Table: distance to the site's neighbours and density of states near the Fermi level, point defects in crystals that contain silicon

Table of distance to the site's neighbours and density of states near the Fermi level, calculated with MS2 in VASP 6.6.1, covering 9 point defects in crystals that contain silicon.

```json
[
  {"crystal": "Pt2SiGe", "crystal structure": "Pmma", "defect": "25% Ga", "mean distance to neighbours (Å)": 2.55, "DOS within 0.4 eV of the Fermi level (states/eV per atom)": 0.142},
  {"crystal": "SrAl2Si2", "crystal structure": "P-3m1", "defect": "Cd-doped, cell of 30 atoms", "mean distance to neighbours (Å)": 2.66, "DOS within 0.4 eV of the Fermi level (states/eV per atom)": 0.144},
  {"crystal": "Si5Sn7", "crystal structure": "P3m1", "defect": "14.3% Al", "mean distance to neighbours (Å)": 2.65, "DOS within 0.4 eV of the Fermi level (states/eV per atom)": 0.176},
  {"crystal": "CoNi3Si8", "crystal structure": "Pmmm", "defect": "Cu-doped, cell of 24 atoms", "mean distance to neighbours (Å)": 2.37, "DOS within 0.4 eV of the Fermi level (states/eV per atom)": 0.225},
  {"crystal": "CoNi2Si6", "crystal structure": "P-3m1", "defect": "25% Fe", "mean distance to neighbours (Å)": 2.30, "DOS within 0.4 eV of the Fermi level (states/eV per atom)": 0.256},
  {"crystal": "TaSiC2", "crystal structure": "P6_3mc", "defect": "12.5% N", "mean distance to neighbours (Å)": 1.96, "DOS within 0.4 eV of the Fermi level (states/eV per atom)": 0.297},
  {"crystal": "CaCu2Si2", "crystal structure": "I4/mmm", "defect": "25% Ge", "mean distance to neighbours (Å)": 2.43, "DOS within 0.4 eV of the Fermi level (states/eV per atom)": 0.306},
  {"crystal": "Zr2SiGe", "crystal structure": "P2_1/m", "defect": "25% Nb", "mean distance to neighbours (Å)": 2.76, "DOS within 0.4 eV of the Fermi level (states/eV per atom)": 0.377},
  {"crystal": "CaSi", "crystal structure": "Cmcm", "defect": "Y-doped, cell of 32 atoms", "mean distance to neighbours (Å)": 3.44, "DOS within 0.4 eV of the Fermi level (states/eV per atom)": 0.386}
]
```

Plotted against the distance to the site's neighbours, the density of states near the Fermi level would show no clear pattern for these entries. Y-doped CaSi has the largest distance to the site's neighbours, at 3.44 Å. TaSiC2 with 12.5% N has the smallest, at 1.96 Å.